Below are 10 crystals of space group P6/mmm with their Grüneisen parameter and elastic constant C12, each calculated with PET-OMAD-S using UPET.

| crystal | Grüneisen parameter at 300 K | C12 (GPa) |
|---|---|---|
| Mg3TiB8 | 0.7 | 72.26 |
| Mg3ScB8 | 1.1 | 66.71 |
| Hf3TiB8 | 1.4 | 49.17 |
| Y3ZrB8 | 1.5 | 58.04 |
| YCo3B2 | 1.6 | 99.15 |
| HfAl3B8 | 1.7 | 122.36 |
| InNi | 1.8 | 101.12 |
| Ti | 1.8 | 78.25 |
| CaPt5 | 1.9 | 122.62 |
| YRu3B2 | 2.0 | 191.05 |

In this table, YRu3B2 has the highest elastic constant C12, at 191.05 GPa, and Hf3TiB8 the lowest, at 49.17 GPa. The elastic constant C12 and the Grüneisen parameter tend to move in the same direction here, so crystals with a higher elastic constant C12 generally have a larger Grüneisen parameter.

One exception is Mg3TiB8, with an elastic constant C12 of 72.26 GPa and a Grüneisen parameter of 0.7, compared with Hf3TiB8, with an elastic constant C12 of 49.17 GPa and a Grüneisen parameter of 1.4. Its elastic constant C12 is higher, but its Grüneisen parameter is smaller. Averaged over the 3 crystals that contain titanium, the elastic constant C12 is 66.56 GPa. For the rest of the table it is 108.72 GPa.